# Poisson's ratio and density for a set of crystals of space group P2/m that contain palladium

We calculated the Poisson's ratio and density of 12 crystals of space group P2/m that contain palladium with PET-OMat-S in UPET 0.3.1, and the table summarizes the results. Keep in mind that these calculations say nothing about whether each crystal can be made. Some of them are known only from calculations.

```
crystal      Poisson's ratio  density (g/cm³)
NiPdRu2Si8            0.3909            5.458
CoPdRu2Si8            0.3848            5.497
TiPdTe2S2             0.2489            5.670
VPdTe2S2              0.2361            5.864
NiPdIrRuSi8           0.4004            6.262
PdPtTe2S2             0.2826            7.509
Co3Ni4Pd              0.2922            9.406
MnFe2Pd3              0.2868            9.468
Fe2Co2NiPd3           0.2679            9.720
CoNiPd2               0.3049           10.306
Fe2Ni8PdPt            0.2926           10.345
FeNiPdPt              0.3170           13.144
```

Sorting the table by density does not bring the Poisson's ratio into any recognizable order. Looking at the density column, the largest value is 13.144 g/cm³ for FeNiPdPt and the smallest is 5.458 g/cm³ for NiPdRu2Si8. Of the crystals in the table, 4 contain iron. Their mean density is 10.669 g/cm³, while the others average 6.997 g/cm³.